The volumes per atom shown for these 7 crystals that contain barium are calculated values, obtained with PBEsol in CP2K 2026.2. The mean atomic mass column is read off the formula, not computed in the runs.

| crystal | structure | mean atomic mass (u) | volume per atom (Å³) |
|---|---|---|---|
| BaZrAl2O6 | R32 | 37.85 | 11.00 |
| BaCaNb2O6 | P4mm | 45.92 | 13.40 |
| Ba3Ti2SnO9 | P4/mmm | 51.36 | 13.40 |
| Ba2ZrGeO6 | Fm-3m | 53.45 | 13.47 |
| Ba2ZrPbO6 | I4/m | 66.91 | 15.53 |
| BaHgCl2F2 | R-3m | 74.47 | 25.59 |
| Ba4BiSb | Cmcm | 146.68 | 44.30 |

No other crystal in the table reaches the volume per atom of Ba4BiSb, 44.30 Å³, and none falls below that of BaZrAl2O6, 11.00 Å³. Where the volume per atom is larger, the mean atomic mass is usually higher too. The 3 crystals that contain zirconium have a mean volume per atom of 13.33 Å³, against 24.17 Å³ for the rest.